Crystals of space group Cmm2 that contain lead: volume per atom, density, band gap and lattice parameter c

Listed here are 6 crystals of space group Cmm2 that contain lead with their volume per atom, density, band gap and lattice parameter c, calculated with PBE in GPAW.

| crystal | volume per atom (Å³) | density (g/cm³) | band gap (eV) | c (Å) |
|---|---|---|---|---|
| Si5Sn2Pb | 26.212 | 4.63 | 0.00 | 5.982 |
| Si3Ge2PbC2 | 17.390 | 5.50 | 0.00 | 5.469 |
| ZrHf2Pb3O9 | 14.740 | 9.12 | 2.21 | 4.257 |
| ZrSn2Pb3O9 | 14.400 | 8.41 | 2.24 | 4.215 |
| ZrTi2Pb3O9 | 14.214 | 7.42 | 2.16 | 4.572 |
| ZrNb2Pb3O9 | 14.034 | 8.22 | 0.00 | 4.109 |

Crystals with a larger band gap mostly have a higher density as well. For ZrSn2Pb3O9 and ZrHf2Pb3O9 the order is not as expected. ZrSn2Pb3O9 has a larger band gap (2.24 eV against 2.21 eV) and a lower density (8.41 g/cm³ against 9.12 g/cm³).